We calculated the effective hole mass and density of 11 crystals that contain yttrium with PBE, using VASP, and the results are given below. The mean atomic mass came from the formula, not from the calculations.

\begin{tabular}{lrrrr}
\hline
crystal & structure & hole mass (mₑ) & density (g/cm³) & mean atomic mass (u) \\
\hline
Y2Mg3Sb4 & P-43m & 0.377 & 3.809 & 82 \\
Y2Sc3Al3N8 & Pmm2 & 0.386 & 4.617 & 32 \\
Y4AlInN6 & Pmmn & 0.444 & 5.932 & 48 \\
Y2BeP2S & P-6m2 & 0.476 & 3.091 & 47 \\
YSc2GaN4 & R-3m & 0.639 & 5.323 & 38 \\
Y2ZnSe4 & I-42m & 0.919 & 4.727 & 80 \\
YAlIn2N4 & Pm & 1.605 & 5.546 & 50 \\
Y2ScTaO7 & Cmmm & 1.605 & 5.868 & 47 \\
YAl2InO6 & R3 & 1.652 & 5.226 & 35 \\
YSc4Al2InN8 & Cm & 2.515 & 4.040 & 34 \\
Y3Al2BN6 & P3m1 & 3.434 & 4.168 & 35 \\
\hline
\end{tabular}

Y4AlInN6 had the highest density, 5.932 g/cm³, and Y2BeP2S the lowest, 3.091 g/cm³. We saw no clear link between the mean atomic mass and the density of these crystals.